The lattice parameter a, Fermi velocity and formation energy of the 8 crystals of the NiAs type in the following table are calculated values, obtained with PBE+D3(BJ) as implemented in VASP.

| crystal | a (Å) | mean Fermi velocity (×10⁵ m/s) | formation energy (eV/atom) |
|---|---|---|---|
| LuTe | 4.000 | 4.045 | -1.19 |
| MoN | 2.835 | 6.906 | -0.53 |
| InS | 3.817 | 7.200 | -0.48 |
| InSe | 3.993 | 7.825 | -0.42 |
| InTe | 4.252 | 8.253 | -0.28 |
| AlAs | 3.726 | 6.639 | -0.26 |
| CdTe | 4.256 | 4.813 | -0.24 |
| HgS | 3.850 | 4.246 | -0.01 |

Among the entries, CdTe has the largest lattice parameter a at 4.256 Å, while MoN has the smallest, at 2.835 Å. Across these entries, the lattice parameter a does not follow the formation energy in any recognizable way. Among the 3 crystals that contain tellurium, the lattice parameter a averages 4.169 Å, whereas the others give a mean of 3.644 Å.